## Results for the formation energy and effective hole mass of crystals that contain germanium

The table lists the formation energy and effective hole mass of 9 crystals that contain germanium, calculated with PBE+D3(BJ) in the unnamed code.

| crystal | structure | formation energy (eV/atom) | hole mass (mₑ) |
|---|---|---|---|
| SiGeS4 | Pbcm | -0.556 | 1.59 |
| GeSnF8 | C2/m | -2.325 | 3.25 |
| SiGe5AsP5 | Cm | -0.036 | 0.27 |
| SiGeP2 | Cm | -0.074 | 0.32 |
| SiGeP2 | P3m1 | -0.052 | 0.48 |
| Ga4GeS8 | C2/m | -0.574 | 1.16 |
| GeS2 | Ibam | -0.387 | 1.72 |
| Ge3SnS8 | I-42m | -0.408 | 1.53 |
| LiGeH3O3 | Pna2_1 | -1.115 | 2.81 |

The data showed a general tendency for the effective hole mass to be smaller where the formation energy was higher. The comparison of GeS2 with Ga4GeS8 ran counter to this: a formation energy of -0.387 eV/atom against -0.574 eV/atom came with an effective hole mass of 1.72 mₑ against 1.16 mₑ, so the effective hole mass of GeS2 was larger.